**Calculated values of entropy at 298 K and mean nearest-neighbour distance for crystals that contain germanium**

The following table gives calculated values of the entropy at 298 K and mean nearest-neighbour distance for 6 crystals that contain germanium. All calculations were carried out with LDA in VASP 6.6.1.

| crystal | entropy at 298 K (J/(K·mol of atoms)) | mean nearest-neighbour distance (Å) |
|---|---|---|
| LiPd2Ge (Heusler) | 32.74 | 2.5745 |
| Mg8SiGe3 (Pm-3m) | 28.24 | 2.7220 |
| Mg4SiGe (P4/mmm) | 27.22 | 2.7168 |
| Mg8Si3Ge (Pm-3m) | 26.18 | 2.7165 |
| SiGe (zinc blende) | 25.43 | 2.3836 |
| ZnGeN2 (R-3m) | 19.59 | 2.0618 |

Where the mean nearest-neighbour distance was larger, the entropy at 298 K was mostly higher too. One exception was Mg4SiGe: its mean nearest-neighbour distance was larger than that of LiPd2Ge (2.7168 Å against 2.5745 Å), yet its entropy at 298 K, 27.22 J/(K·mol of atoms), was lower than the 32.74 J/(K·mol of atoms) of LiPd2Ge. Of all the crystals listed, LiPd2Ge had the highest entropy at 298 K and ZnGeN2 the lowest.